Comparing crystals of space group Pmm2 that contain phosphorus by lattice parameter b and minimum direct gap

Using PBE in the unnamed code, we calculated the lattice parameter b and minimum direct gap of 7 crystals of space group Pmm2 that contain phosphorus, and the results are collected in the table below.

<table>
<tr><th>crystal</th><th>b (Å)</th><th>minimum direct gap (eV)</th></tr>
<tr><td>SrHgPI</td><td>6.088</td><td>0.98</td></tr>
<tr><td>Ba2GaPO6</td><td>7.468</td><td>1.41</td></tr>
<tr><td>SrHgPCl</td><td>6.072</td><td>0.82</td></tr>
<tr><td>Al4SbAs2P</td><td>8.214</td><td>0.84</td></tr>
<tr><td>AlGaIn2AsP3</td><td>8.155</td><td>0.83</td></tr>
<tr><td>SrHgPBr</td><td>6.102</td><td>0.99</td></tr>
<tr><td>B4SbAs2P</td><td>6.890</td><td>0.82</td></tr>
</table>

As far as this table goes, the minimum direct gap and the lattice parameter b seem to be unrelated. The minimum direct gap of SrHgPCl (0.82 eV) is close to that of AlGaIn2AsP3 (0.83 eV), but the lattice parameter b is not: 6.072 Å for SrHgPCl, 8.155 Å for AlGaIn2AsP3. Averaged over the 3 crystals that contain arsenic, the minimum direct gap is 0.83 eV. For the others, it is 1.05 eV.